Crystals of space group P6_3/mmc and their elastic constant C44, c-axis thermal expansion coefficient at 300 K and heat capacity at 300 K

Set out below are the elastic constant C44, c-axis thermal expansion coefficient at 300 K and heat capacity at 300 K of 13 crystals of space group P6_3/mmc. Every value was calculated with UPET, using PET-OMAD-S.

| crystal | C44 (GPa) | c-axis thermal expansion coefficient at 300 K (×10⁻⁶/K) | isobaric heat capacity at 300 K (J/(K·mol of atoms)) |
|---|---|---|---|
| ReB2 | 256.9 | 3.74 | 16 |
| ZrBeSi | 128.1 | -2.87 | 19 |
| KNbO2 | 67.3 | 13.74 | 20 |
| SrAuSb | 24.7 | 8.14 | 25 |
| BaAuAs | 27.0 | 25.88 | 25 |
| BaAgSb | 24.2 | 41.55 | 25 |
| Ti2Sn | 45.5 | 17.21 | 24 |
| K3Sb | 4.5 | 55.70 | 26 |
| CoAgO2 | 28.3 | 3.56 | 19 |
| LiNbS2 | 47.0 | 24.20 | 22 |
| AlCuO2 | 33.4 | -1.34 | 18 |
| RbAuTe | 10.8 | 41.21 | 25 |
| BaLiAs | 29.1 | 7.49 | 24 |

On the whole, crystals with a higher heat capacity at 300 K have a lower elastic constant C44, though the tendency is not without exceptions. Compare KNbO2 with AlCuO2: the heat capacity at 300 K is higher for KNbO2 (20 J/(K·mol of atoms), against 18 J/(K·mol of atoms)), whereas the elastic constant C44 is higher (67.3 GPa, against 33.4 GPa).